**Results for selenium-doped crystals that contain phosphorus: change in volume per atom, maximum gap near the Fermi level and distance to the site's neighbours**

The change in volume per atom, maximum gap near the Fermi level and distance to the site's neighbours of 10 selenium-doped crystals that contain phosphorus are listed below. They were computed with the unnamed code, using PBE.

```
crystal      crystal structure                                                                defect  change in volume (%)  max. gap near the Fermi level (eV)  mean distance to neighbours (Å)
Ga2AsP                      C2                                            Se-doped, cell of 36 atoms                  2.12                               0.610                            2.577
Ga4In3As2P5                 Cm                                            Se-doped, cell of 28 atoms                  1.48                               0.336                            2.639
Ga3AsP2                     Cm                                            Se-doped, cell of 36 atoms                  1.10                               0.942                            2.570
Ga3As2P                   P3m1  Se-doped, +0.5% biaxial strain in the (0001) plane, cell of 24 atoms                  1.07                               0.276                            2.596
AlGa2AsP2                 P3m1                                            Se-doped, cell of 24 atoms                  1.05                               1.159                            2.557
Al3AsP2                   P3m1                                            Se-doped, cell of 48 atoms                  0.59                               1.201                            2.552
Al2AsP                   P-4m2                                            Se-doped, cell of 32 atoms                  0.47                               1.387                            2.563
Al4SbAs2P                P-42m                                            Se-doped, cell of 64 atoms                  0.42                               0.644                            2.606
Al4GaAs4P                  R3m                                            Se-doped, cell of 40 atoms                  0.25                               1.025                            2.580
Al4SbAsP2                   Pm                                            Se-doped, cell of 32 atoms                  0.19                               0.532                            2.576
```

The maximum gap near the Fermi level of Se-doped Al2AsP is 1.387 eV, the largest in the table. The maximum gap near the Fermi level of Se-doped Ga3As2P is 0.276 eV, the smallest. In most cases, a larger distance to the site's neighbours goes with a smaller maximum gap near the Fermi level. Se-doped Al4SbAs2P and Se-doped Al4SbAsP2 go against this tendency. The distance to the site's neighbours of Se-doped Al4SbAs2P is larger, 2.606 Å against 2.576 Å. Yet its maximum gap near the Fermi level is larger, 0.644 eV against 0.532 eV. Among the crystals, 6 contain aluminium. Their mean maximum gap near the Fermi level is 0.991 eV, against 0.541 eV for the rest.